The values of maximum atomic spin moment and maximum gap near the Fermi level shown here for 10 point defects in crystals that contain potassium come from LAK calculations carried out in VASP 6.6.1. For the structures, we used geometries relaxed with r2SCAN.

```json
[
  {"crystal": "KMgF3", "crystal structure": "cubic perovskite", "defect": "12.5% Cu", "max. spin moment of an atom (μB)": 0.8, "max. gap near the Fermi level (eV)": 4.81},
  {"crystal": "KReO4", "crystal structure": "I4_1/a", "defect": "Sr-doped, cell of 24 atoms", "max. spin moment of an atom (μB)": 0.4, "max. gap near the Fermi level (eV)": 3.84},
  {"crystal": "K2BrCl", "crystal structure": "R-3m", "defect": "Se-doped, cell of 28 atoms", "max. spin moment of an atom (μB)": 0.5, "max. gap near the Fermi level (eV)": 2.70},
  {"crystal": "K3NbO8", "crystal structure": "I-42m", "defect": "16.7% Ca", "max. spin moment of an atom (μB)": 0.4, "max. gap near the Fermi level (eV)": 2.81},
  {"crystal": "KNa2BN2", "crystal structure": "I4/mmm", "defect": "Pb-doped, cell of 30 atoms", "max. spin moment of an atom (μB)": 0.4, "max. gap near the Fermi level (eV)": 1.31},
  {"crystal": "KSn2Cl5", "crystal structure": "I4/mcm", "defect": "12.5% In", "max. spin moment of an atom (μB)": 0.4, "max. gap near the Fermi level (eV)": 1.53},
  {"crystal": "K3Ag3As2", "crystal structure": "R-3m", "defect": "Ge-doped, cell of 32 atoms", "max. spin moment of an atom (μB)": 0.2, "max. gap near the Fermi level (eV)": 0.94},
  {"crystal": "KAlSiO4", "crystal structure": "P31c", "defect": "25% Ba", "max. spin moment of an atom (μB)": 0.1, "max. gap near the Fermi level (eV)": 4.24},
  {"crystal": "K2CO3", "crystal structure": "C2/c", "defect": "25% B", "max. spin moment of an atom (μB)": 0.3, "max. gap near the Fermi level (eV)": 3.85},
  {"crystal": "KTaO3", "crystal structure": "cubic perovskite", "defect": "Ta vacancy, cell of 39 atoms", "max. spin moment of an atom (μB)": 0.6, "max. gap near the Fermi level (eV)": 1.97}
]
```

KMgF3 with 12.5% Cu has the largest maximum atomic spin moment in the table, at 0.8 μB, while KAlSiO4 with 25% Ba has the smallest maximum atomic spin moment, at 0.1 μB. Knowing the maximum gap near the Fermi level of a crystal in this table tells one little about its maximum atomic spin moment.